## Crystals of two elements compared by density, mean nearest-neighbour distance, Fermi velocity and density of states near the Fermi level

This table holds 13 crystals of two elements. Each row gives the density, mean nearest-neighbour distance, Fermi velocity and density of states near the Fermi level, calculated with r2SCAN in VASP.

| crystal | structure | density (g/cm³) | mean nearest-neighbour distance (Å) | mean Fermi velocity (×10⁵ m/s) | DOS within 0.2 eV of the Fermi level (states/eV per atom) |
|---|---|---|---|---|---|
| HfP | rock salt | 9.8 | 2.608 | 9.121 | 0.403 |
| YNi3 | Cu3Au type | 7.8 | 2.707 | 2.660 | 0.755 |
| Cu3Ir | Cmmm | 12.6 | 2.483 | 5.402 | 0.532 |
| RuRe3 | Imm2 | 19.0 | 2.689 | 5.158 | 0.673 |
| LuAu2 | I4/mmm | 15.8 | 2.943 | 7.551 | 0.307 |
| ScIr3 | Cu3Au type | 17.0 | 2.777 | 4.047 | 0.987 |
| GaSi | rock salt | 4.6 | 2.597 | 14.148 | 0.398 |
| GaN | WC type | 7.0 | 2.155 | 4.995 | 0.186 |
| NbS | zinc blende | 5.0 | 2.373 | 4.065 | 1.192 |
| AlAu | R-3m | 11.1 | 2.696 | 11.178 | 0.324 |
| W2Mo | I4/mmm | 16.3 | 2.732 | 7.513 | 0.474 |
| TaS | WC type | 11.5 | 2.514 | 6.647 | 0.576 |
| HfAl | WC type | 8.8 | 2.980 | 4.097 | 0.999 |

YNi3 shows the lowest Fermi velocity, 2.660 ×10⁵ m/s. GaSi shows the highest, 14.148 ×10⁵ m/s. As a rule, a higher Fermi velocity comes with a lower density of states near the Fermi level. The rule is a tendency, not a law. An exception is HfP against GaN. Its Fermi velocity is higher (9.121 ×10⁵ m/s against 4.995 ×10⁵ m/s), yet its density of states near the Fermi level is higher (0.403 states/eV per atom against 0.186 states/eV per atom). Another exception comes from GaSi and LuAu2. The Fermi velocity of GaSi is 14.148 ×10⁵ m/s, and that of LuAu2 is 7.551 ×10⁵ m/s. So GaSi has the higher Fermi velocity. Still, its density of states near the Fermi level of 0.398 states/eV per atom is higher than the 0.307 states/eV per atom of LuAu2.